**Computed band gap, electron affinity and ionisation energy for films that contain chlorine**

For 14 films that contain chlorine, the table gives the band gap, electron affinity and ionisation energy as obtained from PBE0@PBE calculations carried out with GPAW 26.7.0. The geometries entering these calculations come from an earlier relaxation with PBEsol.

| crystal | crystal structure | film | band gap (eV) | electron affinity (eV) | ionisation energy (eV) |
|---|---|---|---|---|---|
| ZnCl2(100) | Pna2_1 | 6.4 Å | 6.703 | 2.2 | 8.893 |
| K2PtCl6(110) | Fm-3m | 10.3 Å | 3.977 | 4.5 | 8.440 |
| Ca2BrCl3(11-20) | P-6m2 | 4.7 Å | 6.723 | 1.3 | 8.070 |
| Na2BrCl(110) | P4/mmm | 14.4 Å | 6.600 | 1.3 | 7.859 |
| AgBiSCl2(100) | Cmcm | 4.0 Å | 3.933 | 3.6 | 7.530 |
| RbKCl2(11-20) | R-3m | 6.8 Å | 6.068 | 0.9 | 6.998 |
| LiAgCl2(11-20) | R-3m | 5.6 Å | 4.536 | 2.4 | 6.906 |
| Rb2LiRhCl6(10-10) | P-3m1 | 17.9 Å | 4.132 | 2.7 | 6.790 |
| Mg2PCl(11-20) | P-6m2 | 4.5 Å | 3.506 | 2.7 | 6.197 |
| Hg2P3Cl(001) | C2/c | 11.2 Å | 1.115 | 4.6 | 5.728 |
| Rb4HCl3(110) | P4/mmm | 6.5 Å | 4.558 | 0.5 | 5.069 |
| Li4PCl(11-20) | R-3m | 4.2 Å | 3.082 | 1.7 | 4.752 |
| KAgCl2(001) | – | 11 Å, K at the surface | 3.756 | 0.8 | 4.534 |
| RbBa2PCl2(11-20) | P-6m2 | 4.5 Å | 2.446 | 1.4 | 3.820 |

If the crystals are compared in pairs, the one with the higher ionisation energy mostly has the larger band gap too. An exception is found in K2PtCl6(110) and RbKCl2(11-20), where the crystal with the higher ionisation energy, K2PtCl6(110) (8.440 eV against 6.998 eV), has the smaller band gap, 3.977 eV against 6.068 eV.